### Calculated density, formation energy and volume per atom of crystals of space group R-3m

Calculated values of the density, formation energy and volume per atom follow for 11 crystals of space group R-3m. The method is PBEsol, and the program is VASP 6.6.1. The mean atomic mass requires no calculation beyond the formula.

| crystal | mean atomic mass (u) | density (g/cm³) | formation energy (eV/atom) | volume per atom (Å³) |
|---|---|---|---|---|
| Sn4TeSe3 | 104.92 | 6.34 | -0.4036 | 27.47 |
| Ag4AsBr | 97.72 | 7.60 | 0.0920 | 21.34 |
| GaAuS2 | 82.70 | 6.94 | -0.4055 | 19.80 |
| Ag4AsH | 84.57 | 9.19 | 0.2612 | 15.29 |
| Co3PtSnS2 | 79.24 | 9.12 | -0.1463 | 14.43 |
| LiZn | 36.16 | 4.19 | -0.0899 | 14.32 |
| Nb7Fe6 | 75.80 | 8.94 | -0.1376 | 14.07 |
| InOF | 49.94 | 6.99 | -2.0050 | 11.86 |
| Al3In2N5 | 38.06 | 6.33 | -0.6462 | 9.99 |
| Zr2TaB6 | 47.58 | 8.15 | -0.9698 | 9.69 |
| NiO | 37.35 | 7.09 | -0.6890 | 8.74 |

Crystals with a larger volume per atom mostly have a higher mean atomic mass as well. LiZn and Zr2TaB6 run against this tendency. LiZn has the larger volume per atom, 14.32 Å³ against 9.69 Å³, but its mean atomic mass, 36.16 u, is lower than the 47.58 u of Zr2TaB6.